## A table of longitudinal speed of sound, lattice parameter c and Poisson's ratio for crystals of space group Pmn2_1 that contain nitrogen

We calculated the longitudinal speed of sound, lattice parameter c and Poisson's ratio of 13 crystals of space group Pmn2_1 that contain nitrogen using PET-OMat-S as implemented in UPET. The table below collects the values.

| crystal | longitudinal speed of sound (km/s) | c (Å) | Poisson's ratio |
|---|---|---|---|
| GaBPN | 8.38 | 5.32 | 0.1928 |
| SiCN2 | 12.12 | 6.19 | 0.2231 |
| GaAlN2 | 8.53 | 5.13 | 0.2313 |
| RuAsN | 6.85 | 4.73 | 0.2320 |
| TaVCN | 7.27 | 5.01 | 0.2353 |
| Hf3MoN4 | 6.28 | 5.21 | 0.2384 |
| ZrTiN | 7.36 | 5.18 | 0.2505 |
| AlGaPN | 7.01 | 5.73 | 0.2565 |
| HfTiN | 5.95 | 5.12 | 0.2568 |
| Zn3TeN4 | 6.09 | 5.44 | 0.2702 |
| TiWN | 6.19 | 4.73 | 0.2898 |
| W3MoN4 | 6.16 | 4.95 | 0.3318 |
| Cd3WN4 | 4.59 | 5.82 | 0.3498 |

The lattice parameters c did not follow the longitudinal speeds of sound in any evident way.